Table of crystals that contain aluminium with their transverse speed of sound, shear modulus and longitudinal speed of sound

The table lists the transverse speed of sound, shear modulus and longitudinal speed of sound of 9 crystals that contain aluminium, calculated with RPBE in VASP 6.6.1. The mean atomic mass in the table follows from the formula rather than from the calculations.

```
crystal            transverse speed of sound (km/s)  shear modulus (GPa)  longitudinal speed of sound (km/s)  mean atomic mass (u)
Ga3AlAs4 (P-43m)                                2.9                39.26                               4.909                  67.0
Al2RhIr (P4/mmm)                                3.0                92.32                               5.582                  87.3
Ba2TaAlO6 (Fm-3m)                               3.4                84.12                               6.014                  57.9
Al3As2P (I-4m2)                                 3.7                42.03                               6.299                  43.6
AlRu (CsCl type)                                3.7               104.18                               6.593                  64.0
Al4AsP3 (P-43m)                                 4.2                45.14                               7.193                  34.5
Sc3AlN4 (Pm-3m)                                 6.1               149.76                               9.825                  27.2
ScAlN2 (P4/mmm)                                 6.3               158.09                              10.174                  25.0
ScAl3N4 (Pm-3m)                                 6.6               174.66                              10.684                  22.7
```

Of all entries, ScAl3N4 has the highest shear modulus, at 174.66 GPa, and Ga3AlAs4 the lowest shear modulus, at 39.26 GPa. The longitudinal speed of sound and the shear modulus tend to rise together: a higher longitudinal speed of sound usually comes with a higher shear modulus. Al3As2P runs against this tendency: its longitudinal speed of sound is higher than that of Al2RhIr (6.299 km/s against 5.582 km/s), yet its shear modulus is lower (42.03 GPa against 92.32 GPa). On average, the shear modulus is 160.84 GPa for the 3 crystals that contain scandium and 67.84 GPa for the rest.